### Point defects in crystals that contain silicon: maximum gap near the Fermi level and maximum atomic spin moment

We report here the maximum gap near the Fermi level and maximum atomic spin moment of 8 point defects in crystals that contain silicon, each calculated with MS2 in VASP 6.6.1. The crystal structures used here had previously been relaxed with PBE.

| crystal | crystal structure | defect | max. gap near the Fermi level (eV) | max. spin moment of an atom (μB) |
|---|---|---|---|---|
| MgSiO3 | Imm2 | 16.7% Al | 4.62 | 0.105 |
| HfSiO4 | F-43m | Ga-doped, cell of 24 atoms | 4.86 | 0.109 |
| Ge2SiN4 | I-42d | Al-doped, cell of 28 atoms | 2.52 | 0.073 |
| Si2GeN4 | Pm | Ge vacancy (site 2 of 2), cell of 27 atoms | 2.47 | 0.712 |
| NaAlSi2O6 | C2/c | Al vacancy, cell of 39 atoms | 5.02 | 0.543 |
| Si3N4 | I-43d | C-doped, cell of 28 atoms | 2.26 | 0.358 |
| Si5GeN8 | I-4 | Si vacancy (site 2 of 2), cell of 27 atoms | 2.17 | 0.488 |
| SiO2 | C2 | Ag-doped, cell of 24 atoms | 3.90 | 0.384 |

Within this set, the maximum atomic spin moment shows no evident dependence on the maximum gap near the Fermi level. The maximum gap near the Fermi level ranges from 2.17 eV for the Si vacancy in Si5GeN8 to 5.02 eV for the Al vacancy in NaAlSi2O6.